Calculated volume per atom and density of crystals of space group Pbam

The volume per atom and density of 8 crystals of space group Pbam were computed with VASP, using PBE, and are shown in the following table. One column, the mean atomic mass, comes from the formula rather than from the calculations.

| crystal | volume per atom (Å³) | density (g/cm³) | mean atomic mass (u) |
|---|---|---|---|
| SiO2 | 12.23 | 2.72 | 20.0 |
| Al2Pt | 16.77 | 8.22 | 83.0 |
| BeS | 14.79 | 2.31 | 20.5 |
| LiSn2 | 24.61 | 5.50 | 81.5 |
| CdSb2O4 | 17.46 | 5.71 | 60.0 |
| Na2Te2H | 42.79 | 2.35 | 60.4 |
| SiC | 10.47 | 3.18 | 20.0 |
| PtS2 | 17.28 | 8.30 | 86.4 |

The density ranges from 2.31 g/cm³ for BeS to 8.30 g/cm³ for PtS2. As a rule, the density is higher where the mean atomic mass is higher, though the rule is not strict. The tendency does not hold for Na2Te2H and SiC. With 60.4 u against 20.0 u, Na2Te2H has the higher mean atomic mass, but with 2.35 g/cm³ against 3.18 g/cm³, its density is lower. The volume per atom of Na2Te2H is 42.79 Å³, that of SiC only 10.47 Å³. This difference accounts for the lower density of Na2Te2H, despite its heavier atoms, because density is the mean atomic mass divided by the volume per atom. Two crystals of nearly equal mean atomic mass, CdSb2O4 at 60.0 u and Na2Te2H at 60.4 u, have a clearly different density, namely 5.71 g/cm³ and 2.35 g/cm³.